Point defects in crystals that contain sulfur: distance to the site's neighbours and change in volume per atom

Each row is one of 8 point defects in crystals that contain sulfur, and the columns give its distance to the site's neighbours and change in volume per atom as calculated with PET-OMat-S using UPET 0.3.1.

```
crystal	crystal structure	defect	mean distance to neighbours (Å)	change in volume (%)
Cu2AgPS4	Pmn2_1	Br-doped, cell of 32 atoms	2.66	2.75
Al2CS	R3m	P-doped, cell of 64 atoms	2.34	1.56
BaHfSO2	P4mm	Fe-doped, cell of 40 atoms	2.10	-0.87
Cr2CdS4	spinel	12.5% Pt	2.42	0.45
MgZn2Cd3S6	P3m1	Li-doped, cell of 36 atoms	2.41	-0.65
GaCuS2	Cm	11.1% Mg, −1% biaxial strain in the (10-10) plane	2.43	1.44
Zn3CdHg2S6	P3m1	B-doped, cell of 36 atoms	2.01	-1.67
NaLi2AgS2	P-4m2	Zn-doped, cell of 24 atoms	2.68	0.88
```

The largest change in volume per atom in the table belongs to Br-doped Cu2AgPS4 (2.75 %), the smallest to B-doped Zn3CdHg2S6 (-1.67 %). Compare the change in volume per atom and distance to the site's neighbours columns: a larger change in volume per atom tends to go with a larger distance to the site's neighbours. An exception is P-doped Al2CS: its change in volume per atom is larger than that of Cr2CdS4 with 12.5% Pt (1.56 % against 0.45 %), yet its distance to the site's neighbours is smaller (2.34 Å against 2.42 Å). Mean change in volume per atom: -0.62 % for the 3 crystals that contain cadmium, 1.15 % for all others.